## Calculated density of states near the Fermi level and Fermi velocity for crystals of two elements

For 9 crystals of two elements, I calculated the density of states near the Fermi level and Fermi velocity with r2SCAN in VASP 6.6.1, and the results are in the table below. These calculations start from structures that had already been relaxed with PBE. Keep in mind that the mean atomic mass comes from the formula, not from the calculations.

| crystal | structure | DOS within 0.2 eV of the Fermi level (states/eV per atom) | mean atomic mass (u) | mean Fermi velocity (×10⁵ m/s) |
|---|---|---|---|---|
| CoCu2 | I4/mmm | 0.68 | 62 | 4.042 |
| AlSb | I-4m2 | 0.37 | 74 | 12.119 |
| GaIn | I-4m2 | 0.50 | 92 | 13.161 |
| CdSb | wurtzite | 0.50 | 117 | 7.360 |
| AlPb | R-3m | 0.46 | 117 | 12.991 |
| TaCu | P4/nmm | 0.89 | 122 | 3.369 |
| AgPt | R-3m | 0.39 | 151 | 8.810 |
| CdHg2 | I4/mmm | 0.29 | 171 | 11.028 |
| LaBi3 | Cu3Au type | 0.54 | 191 | 8.418 |

TaCu has the highest density of states near the Fermi level in the table, at 0.89 states/eV per atom, and CdHg2 the lowest, at 0.29 states/eV per atom. Broadly speaking, a crystal with a higher density of states near the Fermi level has a lower Fermi velocity, but the pattern is not strict. Compare GaIn with CdHg2. The density of states near the Fermi level of GaIn is higher (0.50 states/eV per atom against 0.29 states/eV per atom), and still its Fermi velocity of 13.161 ×10⁵ m/s is higher than that of CdHg2, which is 11.028 ×10⁵ m/s.